## Results for crystals that contain magnesium: formation energy, elastic constant C44, elastic constant C12 and volume per atom

The following table holds calculated formation energy, elastic constant C44, elastic constant C12 and volume per atom for 13 crystals that contain magnesium. The calculations used PBE and were run in VASP 6.6.1.

| crystal | structure | formation energy (eV/atom) | C44 (GPa) | C12 (GPa) | volume per atom (Å³) |
|---|---|---|---|---|---|
| MgAgP | P-62m | -0.2939 | 12 | 71.6 | 17.72 |
| SrMg | CsCl type | -0.0568 | 19 | 16.2 | 36.68 |
| MgPbO3 | R3c | -1.6197 | 64 | 90.6 | 12.55 |
| MgCuSn | half-Heusler | -0.1801 | 36 | 41.8 | 20.32 |
| MgCoO2 | P3m1 | -1.6482 | 34 | 107.9 | 12.04 |
| MgW2 | cubic Laves | 0.5280 | 79 | 134.8 | 18.29 |
| MgSi3 | P-6m2 | 0.3812 | 22 | 49.6 | 16.55 |
| MgAl2As2 | R-3m | -0.3632 | 27 | 33.8 | 21.93 |
| CaMgHN | I4_1md | -0.6094 | 54 | 39.4 | 13.60 |
| Mg5Se3S2 | I-4m2 | -1.3130 | 26 | 26.8 | 25.29 |
| Mg4HfN4 | P-43m | -0.7669 | 72 | 77.8 | 13.24 |
| Mg7V | Fm-3m | 0.1700 | 37 | 38.5 | 21.61 |
| Y2MgTe4 | P-6m2 | -1.0210 | 7 | 34.4 | 40.79 |

In most cases, where the volume per atom is larger, the elastic constant C12 is lower. Compare MgW2 and CaMgHN: the first has the larger volume per atom, 18.29 Å³ against 13.60 Å³, but its elastic constant C12 is higher, 134.8 GPa against 39.4 GPa. The highest elastic constant C12 in the table belongs to MgW2, the lowest elastic constant C12 to SrMg.